Minimum direct gap, mean nearest-neighbour distance and surface energy of films that contain silicon

The minimum direct gap, mean nearest-neighbour distance and surface energy shown below were not measured but calculated, with LDA in SIESTA, for 7 films that contain silicon.

\begin{tabular}{lrrrrr}
\hline
crystal & crystal structure & film & minimum direct gap (eV) & mean nearest-neighbour distance (Å) & surface energy (J/m²) \\
\hline
Si3N4(0001) & P6\_3/m & 5.9 Å & 2.27 & 1.66 & 3.17 \\
HfSiO4(110) & I4\_1/amd & 4.7 Å & 4.01 & 1.72 & 1.79 \\
ZnSiN2(11-20) & P3m1 & 9.1 Å & 1.25 & 1.76 & 1.57 \\
ZnSiO3(100) & C2/m & 11.8 Å & 1.74 & 1.80 & 2.14 \\
SnSiO4(010) & Cmmm & 12.9 Å & 1.43 & 1.84 & 1.51 \\
ZnSiSb2(11-20) & P3m1 & 4.3 Å & 0.94 & 2.51 & 0.53 \\
CaSiGe(11-20) & R3m & 9.7 Å & 0.32 & 2.58 & 1.10 \\
\hline
\end{tabular}

In most cases, the crystal with the larger mean nearest-neighbour distance of a pair is also the one whose minimum direct gap is smaller, so one property tends to fall as the other rises. An exception can be found in HfSiO4(110) and Si3N4(0001). With 1.72 Å, HfSiO4(110) has a larger mean nearest-neighbour distance than Si3N4(0001) with 1.66 Å, yet its minimum direct gap (4.01 eV) is larger than the minimum direct gap of Si3N4(0001) (2.27 eV).